The table lists the change in volume per atom and distance to the site's neighbours of 12 point defects in crystals that contain phosphorus, calculated with CHGNet 0.3.0 in the chgnet package.

| crystal | crystal structure | defect | change in volume (%) | mean distance to neighbours (Å) |
|---|---|---|---|---|
| Nb4P3C | P3m1 | 16.7% S | 0.0 | 2.657 |
| ThNi2P2 | P4/nmm | 12.5% Ba | 1.3 | 3.189 |
| Cs2TiPCl | P-6m2 | Se-doped, cell of 35 atoms | -1.6 | 2.735 |
| AlGaInP3 | C222_1 | Cd-doped, cell of 24 atoms | 1.9 | 2.553 |
| Ga2In4Sb3P3 | Pmm2 | Si-doped, cell of 24 atoms | -2.3 | 2.557 |
| B6P | R-3m | Pb-doped, cell of 28 atoms | 5.8 | 2.244 |
| In6As5P | Pm | Sb-doped, cell of 24 atoms | 1.6 | 2.855 |
| Al2BP3 | P3m1 | 8.33% Se | 0.3 | 2.513 |
| B6PN5 | R3 | C-doped, cell of 48 atoms | -0.1 | 1.582 |
| Al4SbAsP2 | Pm | 8.33% Si | 0.7 | 2.494 |
| Al2Ga2AsP3 | Cm | Ge-doped, cell of 32 atoms | 0.3 | 2.471 |
| Al2In2Sb2AsP | Pmm2 | 12.5% Sn | 1.8 | 2.724 |

Pb-doped B6P has the largest change in volume per atom in the table, 5.8 %, and Si-doped Ga2In4Sb3P3 has the smallest change in volume per atom, -2.3 %. Sorting the rows by distance to the site's neighbours leaves the change in volume per atom without any recognisable pattern.